## Band gap, lattice parameter c, mean nearest-neighbour distance and formation energy of crystals of space group I422

The workflow computed band gap, lattice parameter c, mean nearest-neighbour distance and formation energy for 10 crystals of space group I422. It used r2SCAN as the method and GPAW 26.7.0 as the program. The results are collected in the following table.

| crystal | band gap (eV) | c (Å) | mean nearest-neighbour distance (Å) | formation energy (eV/atom) |
|---|---|---|---|---|
| CsKH2F4 | 7.29 | 7.4144 | 1.596 | -2.384 |
| Ga3TlS4 | 0.67 | 6.1125 | 2.497 | -0.649 |
| GaTl3S4 | 0.58 | 6.8170 | 2.754 | -0.234 |
| InTl3S4 | 0.42 | 6.8531 | 2.769 | -0.297 |
| GaIn3Te4 | 0.27 | 7.1647 | 3.010 | -0.317 |
| SrCaPd8Sn4 | 0.00 | 8.5441 | 2.767 | -0.675 |
| YGa3Te4 | 0.00 | 6.9090 | 2.892 | -0.508 |
| CsRbAg2F6 | 0.00 | 8.7342 | 2.327 | -2.060 |
| SrCaNi8Sn4 | 0.00 | 7.7446 | 2.594 | -0.299 |
| YIn3Te4 | 0.00 | 7.5711 | 3.082 | -0.533 |

In this table, a larger band gap tends to go with a smaller lattice parameter c. The tendency has exceptions. The tendency does not hold for every pair. For CsKH2F4, the band gap is larger than for InTl3S4 (7.29 eV and 0.42 eV), but the lattice parameter c is larger (7.4144 Å and 6.8531 Å).